What you see in the table are the minimum direct gap and effective electron mass of 14 crystals that contain magnesium, calculated with r2SCAN+rVV10 using VASP. The geometry of each crystal comes from an earlier relaxation with PBE. The mean atomic mass is not a calculated result. It follows directly from the formula.

```
crystal     structure  mean atomic mass (u)  minimum direct gap (eV)  electron mass (mₑ)
Mg2Ti3O8       P6_3mc                 24.63                    3.157                2.25
YMg2PO6            Cc                 26.45                    4.236                0.45
Mg3CdTe3S        Pmm2                 75.02                    1.948                0.21
Mg2Sn3O8       P6_3mc                 40.98                    2.470                0.29
MgZnO2             Cm                 30.42                    2.184                0.29
Mg2Hf3O8       P6_3mc                 54.77                    5.050                1.52
LiMg6InO8      P4/mmm                 24.72                    3.259                0.41
MgScGaO4          R3m                 29.00                    3.631                0.42
Mg2GeSnO6          R3                 33.59                    3.752                0.32
MgCd2Te2Se       P3m1                 97.22                    0.920                0.12
Mg2Zr3O8       P6_3mc                 34.64                    4.619                1.94
Mg3TeSeS         P3m1                 51.92                    1.926                0.23
MgCO3            R-3c                 16.86                    6.218                1.19
Mg2Ge3O8       P6_3mc                 30.35                    3.128                0.32
```

The minimum direct gap and the effective electron mass mostly go up together here. Where the minimum direct gap is larger, the effective electron mass is usually larger too. Not every pair fits. For YMg2PO6 the minimum direct gap is 4.236 eV and for Mg2Ti3O8 it is 3.157 eV, so YMg2PO6 is ahead there. Its effective electron mass, however, is smaller: 0.45 mₑ for YMg2PO6, 2.25 mₑ for Mg2Ti3O8. For Mg2Ti3O8 and Mg2Ge3O8 the minimum direct gap is almost equal, 3.157 eV versus 3.128 eV. The effective electron mass is not: 2.25 mₑ versus 0.32 mₑ. Going down a group gives a clean trend here: Mg2Ti3O8 3.157 eV, Mg2Zr3O8 4.619 eV, Mg2Hf3O8 5.050 eV. The minimum direct gap goes up each time. Group the crystals into those that contain tellurium, 3 of them, and the others. The mean minimum direct gap is 1.598 eV for the first group and 3.791 eV for the second.